Table of density of states near the Fermi level and degree of spin polarisation near the Fermi level for crystals of three elements

The table below lists the density of states near the Fermi level and degree of spin polarisation near the Fermi level of 18 crystals of three elements, which I calculated with revPBE in FLEUR. Before these calculations, all structures had been relaxed with PBEsol. Unlike the calculated columns, the mean atomic mass needs nothing beyond the formula.

| crystal | mean atomic mass (u) | DOS within 0.2 eV of the Fermi level (states/eV per atom) | degree of spin polarisation (%) |
|---|---|---|---|
| CrCdO2 (P2_1/m) | 49.1 | 0.3 | 58.15 |
| LaCrGe3 (P6_3/mmc) | 81.8 | 0.3 | 57.21 |
| TiAl3O6 (R3) | 22.5 | 0.4 | 100.00 |
| LiTiTe2 (P-3m1) | 77.5 | 0.5 | 20.22 |
| Mn3GaN (Pm-3m) | 49.7 | 0.7 | 29.90 |
| NbRuO4 (Cmmm) | 43.0 | 0.7 | 24.77 |
| RuBiO3 (cubic perovskite) | 71.6 | 0.7 | 47.58 |
| Fe3Ni3C2 (C2) | 46.0 | 0.8 | 29.75 |
| Fe2Ni5Pt (P4/mmm) | 75.0 | 0.8 | 59.74 |
| Fe2CoNi (I-4m2) | 57.3 | 0.8 | 48.95 |
| CrMoSi2 (P2_1) | 51.0 | 0.8 | 12.93 |
| CoAgAu2 (C2/m) | 140.2 | 0.9 | 67.21 |
| AlFe2Co (P4/mmm) | 49.4 | 0.9 | 59.13 |
| AlFe2Ir (P4/mmm) | 82.7 | 0.9 | 29.20 |
| Al2Co3Ni3 (P-6m2) | 50.9 | 1.1 | 74.50 |
| Al2Co3Ru3 (P-6m2) | 66.7 | 1.2 | 14.96 |
| Al2Co3Ir3 (P-6m2) | 100.9 | 1.4 | 47.88 |
| Al2Co3Rh3 (P-6m2) | 67.4 | 1.5 | 43.33 |

I find the highest degree of spin polarisation near the Fermi level for TiAl3O6, 100.00 %, and the lowest degree of spin polarisation near the Fermi level for CrMoSi2, 12.93 %. There is no consistent pattern linking density of states near the Fermi level to degree of spin polarisation near the Fermi level among these entries. I split the table into the 3 crystals that contain ruthenium and the remainder. The mean degree of spin polarisation near the Fermi level is 29.10 % in the first group and 49.21 % in the second.